## Outward shift of the neighbours and defect formation energy across point defects in crystals that contain antimony

The outward shift of the neighbours and defect formation energy below are computed values. We got them with PET-MAD-S 1.6+D3(BJ) in UPET 0.3.1, for 18 point defects in crystals that contain antimony.

```
crystal      crystal structure                                                                         defect  mean outward shift of neighbours (Å)  defect formation energy (eV)
BiSbSe3                    R3m  Bi-on-Sb antisite, −0.5% biaxial strain in the (0001) plane, cell of 35 atoms                                 0.050                        -0.440
GaB2Sb2As                 Imm2                                             Ga-on-B antisite, cell of 30 atoms                                 0.241                        -0.337
Sb4Te3Se3                 C2/m                              Se-on-Te antisite (6-fold site), cell of 30 atoms                                -0.071                        -0.301
Bi3SbTe5Se                  Cm                              Se-on-Te antisite (site 2 of 5), cell of 30 atoms                                -0.081                        -0.261
AlGaSbAs                   R3m                                            Al-on-Ga antisite, cell of 28 atoms                                -0.003                        -0.243
BiSb                       R3m                                            Sb-on-Bi antisite, cell of 32 atoms                                -0.045                         0.096
Bi3Sb3Te8Se                 Cm                              Sb-on-Bi antisite (site 2 of 3), cell of 30 atoms                                -0.044                         0.360
GaSb               zinc blende                                            Ga-on-Sb antisite, cell of 32 atoms                                -0.209                         0.699
Sb2TeSe2                  R-3m                                                   Sb vacancy, cell of 34 atoms                                 0.032                         1.039
Sb6Te4Se4S                  Cm                                     Sb vacancy (site 1 of 4), cell of 29 atoms                                 0.140                         1.202
InSb3S6                    R3m                               S-on-Sb antisite (site 2 of 3), cell of 30 atoms                                 0.009                         1.316
Bi3SbTe6                     –                              Te vacancy (site 5 of 6), sheet, cell of 19 atoms                                -0.133                         1.506
GaAlSb2                     Pm                              Sb-on-Ga antisite (site 2 of 3), cell of 24 atoms                                 0.207                         1.682
BiSb3Te3Se3                R3m                                     Sb vacancy (site 1 of 3), cell of 29 atoms                                 0.021                         1.738
Bi2Sb4Te9                   Cm                                     Bi vacancy (site 2 of 2), cell of 29 atoms                                 0.019                         1.923
Bi2Sb2Te5S                  Cm                                     Sb vacancy (site 1 of 2), cell of 29 atoms                                 0.045                         2.012
Ga7Sb4As3                   Cm                                     Ga vacancy (site 4 of 7), cell of 27 atoms                                -0.290                         2.426
AlGaIn2Sb4                  Pm                                                   Al vacancy, cell of 31 atoms                                -0.318                         2.445
```

Which crystal has the largest outward shift of the neighbours? That's the Ga-on-B antisite in GaB2Sb2As, at 0.241 Å. The smallest belongs to the Al vacancy in AlGaIn2Sb4, at -0.318 Å. Compare the outward shift of the neighbours with the defect formation energy. There's no clear pattern in this table.

A note on the defects. They are neutral. The energies refer to exchange of atoms with the pure elements.